### Data for crystals of space group P3m1: calculated mean nearest-neighbour distance, formation energy and density

Listed here are 7 crystals of space group P3m1 with their mean nearest-neighbour distance, formation energy and density. These are calculated values, obtained with r2SCAN in VASP, not measurements. The mean atomic mass needs no calculation of this kind, since it is fixed by the formula of each crystal.

```
crystal     mean nearest-neighbour distance (Å)  mean atomic mass (u)  formation energy (eV/atom)  density (g/cm³)
Si3Sn2Pb3                                 2.746                   118                       0.250              6.8
Zn4TeSe2S                                 2.435                    72                      -0.765              5.1
InBSbP                                    2.226                    70                      -0.046              5.6
NaCu4Se2S2                                2.361                    55                      -0.433              5.1
GaIn4As3N8                                2.041                    54                       0.263              6.1
Ga3P2N                                    2.158                    48                      -0.333              4.6
Sc2BN3                                    1.827                    24                      -1.152              3.3
```

As a rule, crystals with a higher mean atomic mass also have a larger mean nearest-neighbour distance, though the tendency is not strict. One exception is InBSbP. Its mean atomic mass is higher than that of NaCu4Se2S2 (70 u against 55 u), yet its mean nearest-neighbour distance is smaller (2.226 Å against 2.361 Å). The largest mean nearest-neighbour distance in the table belongs to Si3Sn2Pb3 (2.746 Å). The smallest mean nearest-neighbour distance belongs to Sc2BN3 (1.827 Å).